Computed work function and net spin moment per atom for films that contain iron

Below are 8 films that contain iron with their work function and net spin moment per atom. The values come from calculations with PBE, run in Quantum ESPRESSO.

| crystal | crystal structure | film | work function (eV) | net moment per atom (μB) |
|---|---|---|---|---|
| Fe2Ru(001) | Fmmm | 18.7 Å | 4.68 | 1.984 |
| Fe3Si(110) | Fm-3m | 5.9 Å | 4.80 | 1.590 |
| Fe3Cu2(001) | – | 9 Å, Cu at the surface | 4.44 | 1.561 |
| FeNi2Pt(11-20) | P-6m2 | 7.9 Å | 4.66 | 1.158 |
| AlFe2Sn(110) | – | 8 Å, Sn at the surface | 4.17 | 1.092 |
| Mn3FeB4(001) | – | 8 Å, Fe at the surface | 4.80 | 0.889 |
| Ti2Fe(001) | – | 12 Å, Fe at the surface | 4.12 | 0.680 |
| FeCoB2(010) | P2_1/m | 7.5 Å | 5.08 | 0.267 |

The net spin moment per atom and the work function show no clear relation here.